### Crystals of space group P4/mmm and their effective hole mass and effective electron mass

This page gathers effective hole mass and effective electron mass for 8 crystals of space group P4/mmm. None of these numbers are measured. They come from GLLB-SC calculations run in GPAW 26.7.0. Before running these calculations, we relaxed all structures with r2SCAN.

```
crystal	hole mass (mₑ)	electron mass (mₑ)
BaTiSO2	0.6	0.53
CsPbI2Br	0.2	0.20
SrMgSe2	0.4	0.20
HfSnSO2	0.2	0.17
CsPbIBr2	0.2	0.21
HfSnO4	1.0	0.31
Sr3Hf2SnO9	1.9	0.50
CsPbBrCl2	0.2	0.26
```

- The mean effective hole mass is 1.0 mₑ for the 3 crystals that contain tin and 0.3 mₑ for all others.
- Crystals with a larger effective electron mass tend to have a larger effective hole mass as well, though not in every case.
- An example that breaks the pattern: CsPbBrCl2 (effective electron mass 0.26 mₑ, effective hole mass 0.2 mₑ) and SrMgSe2 (effective electron mass 0.20 mₑ, effective hole mass 0.4 mₑ). Although the effective electron mass of CsPbBrCl2 is larger, its effective hole mass is smaller.